## The Young's modulus and formation energy of crystals that contain gallium

The table below listed the Young's modulus and formation energy of 9 crystals that contain gallium, all calculated with PBEsol in the unnamed code.

| crystal | structure | Young's modulus (GPa) | formation energy (eV/atom) |
|---|---|---|---|
| GaInTeS2 | Cc | 34 | −0.52 |
| MgGa2Te4 | I-4 | 40 | −0.44 |
| Ga2In2Bi3As | Pmm2 | 47 | 0.02 |
| ThGa12 | Fm-3m | 59 | 0.08 |
| Al2Ga2Sb2PN | P2 | 61 | −0.14 |
| GaInAsN | Pmc2_1 | 109 | −0.16 |
| Ti2GaCu | I4/mmm | 116 | −0.33 |
| GaIn3N4 | R3m | 153 | −0.08 |
| Sc2GaIn2N5 | R-3m | 257 | −0.75 |

The highest formation energy in the table belonged to ThGa12, at 0.08 eV/atom, while Sc2GaIn2N5 had the lowest formation energy, at −0.75 eV/atom. Sorting the crystals by formation energy left their Young's modulus values in no recognisable order.